**Calculated substitution energy and density of states near the Fermi level for zirconium-doped crystals**

This table holds the calculated substitution energy and density of states near the Fermi level of 12 zirconium-doped crystals. The calculations were done in VASP at the r2SCAN level.

```
crystal   crystal structure                      defect  substitution energy (eV)  DOS within 0.4 eV of the Fermi level (states/eV per atom)
Ti                   P6/mmm  Zr-doped, cell of 36 atoms                     0.280                                                      1.036
LaB6                  Pm-3m  Zr-doped, cell of 56 atoms                     3.528                                                      0.130
TiSi2                P6_222  Zr-doped, cell of 27 atoms                     0.346                                                      0.386
Sc4InN3            P6_3/mmc  Zr-doped, cell of 48 atoms                     0.412                                                      0.251
TiPd2                I4/mmm  Zr-doped, cell of 27 atoms                    -0.259                                                      0.592
HfTi3C3N                R3m  Zr-doped, cell of 32 atoms                     0.334                                                      0.183
RuO2               P4_2/mnm  Zr-doped, cell of 24 atoms                    -6.268                                                      0.593
Ti2N               I4_1/amd  Zr-doped, cell of 30 atoms                     0.395                                                      0.459
Ti2NbSi2             P4/mbm  Zr-doped, cell of 30 atoms                    -0.006                                                      0.482
ThOs2B2                Fddd  Zr-doped, cell of 30 atoms                     1.243                                                      0.328
Rh                      fcc  Zr-doped, cell of 27 atoms                    -2.453                                                      1.272
NbWMo                  P3m1  Zr-doped, cell of 27 atoms                     0.586                                                      0.514
```

Zr-doped Rh has the highest density of states near the Fermi level of all entries (1.272 states/eV per atom), while Zr-doped LaB6 has the lowest (0.130 states/eV per atom). In most cases, the crystal with the higher density of states near the Fermi level has the lower substitution energy. An exception: Zr-doped NbWMo has a density of states near the Fermi level of 0.514 states/eV per atom and Zr-doped HfTi3C3N one of 0.183 states/eV per atom, so the density of states near the Fermi level of Zr-doped NbWMo is higher. Even so, the substitution energy of Zr-doped NbWMo (0.586 eV) is higher than that of Zr-doped HfTi3C3N (0.334 eV). These are neutral defects. Their energies are calculated for atoms exchanged with the pure elements.